Here we collect Young's modulus, elastic constant C33 and elastic constant C13 of 15 crystals of space group P-6m2, each value calculated with PET-OMat-S using UPET 0.3.1.

```
crystal      Young's modulus (GPa)  C33 (GPa)  C13 (GPa)
GaFe6Sn                        145      234.3       67.3
Co2NiIr                        267      353.4      111.6
CuAgSn2                         44       92.3       42.0
Ta4AlGeC2                      273      320.7      150.3
CoNiPd2Ge2                     151      209.4      122.1
TaNi6Si3Ge3                    194      351.3      111.4
LiMg7                           48       62.3       15.5
NaScNi4Si2                     102       66.4       19.4
NbCo6Mo                        292      415.4      118.9
MgTiIn2N4                      125      165.4       85.5
Mn2TeSe                         51       59.1       17.4
Co6NiIr                        244      343.7       95.6
NbMo3N4                        530      741.5      197.5
Sc2Te2Se                        45      128.7       11.3
V2SeS                          202      274.6       88.6
```

The elastic constant C13 is highest for NbMo3N4 (197.5 GPa) and lowest for Sc2Te2Se (11.3 GPa). We see a general tendency for a higher elastic constant C13 to go with a higher Young's modulus. CoNiPd2Ge2 and Co6NiIr do not fit the tendency. With the higher elastic constant C13 (122.1 GPa against 95.6 GPa), CoNiPd2Ge2 still has the lower Young's modulus (151 GPa against 244 GPa). We split the table: 3 crystals contain selenium and average 39.1 GPa for the elastic constant C13, the remaining ones 94.8 GPa.